For 7 crystals that contain molybdenum, the maximum atomic spin moment and Fermi velocity come from calculations with PBE in VASP 6.6.1. The table collects them. All structures come from an earlier relaxation with PBEsol.

```
crystal    structure  max. spin moment of an atom (μB)  mean Fermi velocity (×10⁵ m/s)
MgFeCuMo        P4mm                               2.5                           3.220
Co2RhMo       P4/mmm                               0.4                           2.960
CoNi2Mo        F-43m                               0.7                           1.874
ZnFeCuMo        P4mm                               2.5                           3.488
InFeCuMo        P4mm                               2.2                           3.000
Co3Mo     Cu3Au type                               0.3                           2.512
CoCuAgMo       F-43m                               0.8                           1.933
```

As a tendency, the Fermi velocity is higher in crystals whose maximum atomic spin moment is larger. Compare CoNi2Mo with Co3Mo. The maximum atomic spin moment is 0.7 μB for CoNi2Mo and 0.3 μB for Co3Mo. The Fermi velocity is 1.874 ×10⁵ m/s for CoNi2Mo and 2.512 ×10⁵ m/s for Co3Mo, so it is lower for the crystal with the larger maximum atomic spin moment. CoCuAgMo and Co2RhMo form one more exception. The maximum atomic spin moment is larger for CoCuAgMo (0.8 μB) than for Co2RhMo (0.4 μB). The Fermi velocity, however, is lower for CoCuAgMo. It is 1.933 ×10⁵ m/s, compared with 2.960 ×10⁵ m/s for Co2RhMo.